## A survey of distance to the site's neighbours and change in volume per atom in point defects in crystals that contain tin

The table summarizes MACE-MPA-0 results from MACE for the distance to the site's neighbours and change in volume per atom of 8 point defects in crystals that contain tin.

| crystal | crystal structure | defect | mean distance to neighbours (Å) | change in volume (%) |
|---|---|---|---|---|
| Si5Sn3 | R3m | 8.33% Sb, +1.6% biaxial strain in the (0001) plane | 2.70 | −0.1 |
| Ge3Sn | P3m1 | 16.7% P | 2.54 | −2.7 |
| SiSn3O8 | R-3 | Sb-doped, cell of 24 atoms | 2.06 | 1.2 |
| Sn | diamond | Ni-doped, cell of 32 atoms | 2.48 | −2.9 |
| Si3Sn | R3m | B-doped, cell of 28 atoms | 2.18 | −3.4 |
| SiGe4Sn3 | P-43m | 12.5% P | 2.57 | −1.4 |
| GeSnC2 | P3m1 | 25% Sb | 2.19 | 3.9 |
| Si2Ge5Sn | Cm | 20% In | 2.66 | 6.3 |

For these crystals, the change in volume per atom and the distance to the site's neighbours appear to vary independently of each other. Of all entries, Si5Sn3 with 8.33% Sb shows the largest distance to the site's neighbours, 2.70 Å, and Sb-doped SiSn3O8 the smallest, 2.06 Å.